## Volume per atom and band gap of crystals of space group I-43d

The volume per atom and band gap given here for 8 crystals of space group I-43d are calculated values (r2SCAN, VASP 6.6.1).

<table>
<tr><th>crystal</th><th>volume per atom (Å³)</th><th>band gap (eV)</th></tr>
<tr><td>Si3N4</td><td>9.5</td><td>4.7</td></tr>
<tr><td>Ge3N4</td><td>11.3</td><td>2.3</td></tr>
<tr><td>Sn3N4</td><td>14.9</td><td>0.6</td></tr>
<tr><td>Zr3Ni3Sb4</td><td>18.8</td><td>0.5</td></tr>
<tr><td>Al</td><td>17.1</td><td>0.0</td></tr>
<tr><td>Zr3P4</td><td>17.6</td><td>0.0</td></tr>
<tr><td>Zn</td><td>15.3</td><td>0.0</td></tr>
<tr><td>La4Bi3</td><td>34.4</td><td>0.0</td></tr>
</table>

In the series Si3N4 4.7 eV, Ge3N4 2.3 eV, Sn3N4 0.6 eV, one element is replaced by the next member down its group, and the band gap decreases at each step. Crystals with a larger band gap tend to have a smaller volume per atom, although not without exception. Although the band gap of Zr3Ni3Sb4 (0.5 eV) is larger than that of Zn (0.0 eV), the volume per atom of Zr3Ni3Sb4 (18.8 Å³) is larger than that of Zn (15.3 Å³). Grouping the table by whether the crystals contain nitrogen gives a mean band gap of 2.5 eV for those 3 crystals and 0.1 eV for the others.